Listed below are 15 crystals of space group Amm2 with their bulk modulus, transverse speed of sound, density and volume per atom, as obtained from PBEsol calculations in VASP 6.6.1.

```
crystal    bulk modulus (GPa)  transverse speed of sound (km/s)  density (g/cm³)  volume per atom (Å³)
RuWO5                   218.5                               3.7            6.761                 12.80
NaTa2AgO6               213.3                               3.5            7.926                 12.34
TiSi3C4                 202.8                               5.8            3.406                 10.98
HfSi3C4                 191.7                               4.0            5.529                 11.67
ZrSi3C4                 187.1                               4.6            3.945                 11.76
Zr2NiPt                 166.8                               2.2           10.310                 17.57
Sr2ScTaO6               156.5                               3.5            6.246                 13.22
ScNbPb2O6               109.2                               2.5            7.848                 13.72
GaB3Sb4                  85.3                               3.1            5.998                 20.39
BaGeO3                   72.8                               2.3            6.149                 13.93
Al3InAs3P                70.9                               3.0            3.992                 23.48
La2AlSi                  57.3                               2.1            5.274                 26.20
RbKCu2O4                 38.1                               2.1            3.561                 18.40
CsRbCu2O4                34.6                               1.8            4.145                 20.51
K2PtI3Br                 10.4                               1.1            4.489                 38.79
```

Across the table, the transverse speed of sound ranges from 1.1 km/s for K2PtI3Br to 5.8 km/s for TiSi3C4. Crystals with a larger volume per atom tend to have a lower transverse speed of sound. The tendency does not hold in every case. Compare GaB3Sb4 and BaGeO3: the former has the larger volume per atom (20.39 Å³ against 13.93 Å³), but its transverse speed of sound is higher (3.1 km/s against 2.3 km/s). The comparison of Al3InAs3P with Zr2NiPt is also not in line with the tendency: Al3InAs3P has the larger volume per atom of the two (23.48 Å³ for Al3InAs3P, 17.57 Å³ for Zr2NiPt), and nevertheless its transverse speed of sound is higher (3.0 km/s for Al3InAs3P, 2.2 km/s for Zr2NiPt).